## Calculated minimum direct gap, mean nearest-neighbour distance and density of crystals that contain selenium

Listed here are the minimum direct gap, mean nearest-neighbour distance and density of 16 crystals that contain selenium, as obtained from mBEEF calculations run in VASP. The mean atomic mass is given by the formula of each crystal and was not computed.

\begin{tabular}{lrrrrr}
\hline
crystal & structure & minimum direct gap (eV) & mean nearest-neighbour distance (Å) & density (g/cm³) & mean atomic mass (u) \\
\hline
Rb2Se & antifluorite & 2.698 & 3.506 & 3.13 & 83.3 \\
LaYSe3 & Pnma & 2.353 & 2.857 & 5.33 & 92.9 \\
LaLuSe3 & Pnma & 2.267 & 2.805 & 6.63 & 110.2 \\
Mg4TeSe3 & Pm-3m & 1.895 & 2.793 & 4.40 & 57.7 \\
HgPbSe2 & P-4m2 & 0.984 & 2.767 & 6.77 & 141.4 \\
LaInSe3 & Pnma & 1.315 & 2.765 & 6.00 & 98.1 \\
LaScSe3 & Pnma & 1.819 & 2.749 & 5.31 & 84.2 \\
CdSe & wurtzite & 1.266 & 2.669 & 5.42 & 95.7 \\
Mg2Cd3Se5 & I-4m2 & 2.016 & 2.612 & 4.63 & 78.1 \\
BaNa2SiSe4 & I-42m & 3.045 & 2.557 & 3.84 & 65.9 \\
MgSe & P4\_2/mnm & 3.772 & 2.551 & 3.14 & 51.6 \\
PbSeS & P4/mbm & 0.852 & 2.524 & 6.81 & 106.1 \\
MgZnSe2 & P-4m2 & 2.661 & 2.508 & 4.15 & 61.9 \\
HfZnCu2Se4 & I-4 & 1.550 & 2.452 & 6.17 & 85.9 \\
Be4Te3Se & P-4m2 & 2.523 & 2.374 & 4.92 & 62.2 \\
CdCu2SiSe2S2 & Fmm2 & 1.218 & 2.284 & 4.86 & 61.2 \\
\hline
\end{tabular}

There is a tendency for the minimum direct gap to be smaller when the density is higher. The tendency does not hold for LaLuSe3 and CdCu2SiSe2S2. With 6.63 g/cm³ against 4.86 g/cm³, LaLuSe3 has the higher density, but with 2.267 eV against 1.218 eV, its minimum direct gap is larger.

Of the crystals in the table, MgSe has the largest minimum direct gap (3.772 eV) and PbSeS the smallest (0.852 eV). Be4Te3Se and CdCu2SiSe2S2 have nearly the same density (4.92 g/cm³ and 4.86 g/cm³) but clearly different minimum direct gap (2.523 eV and 1.218 eV). The 4 crystals that contain magnesium have a mean minimum direct gap of 2.586 eV. For the others, the mean is 1.824 eV.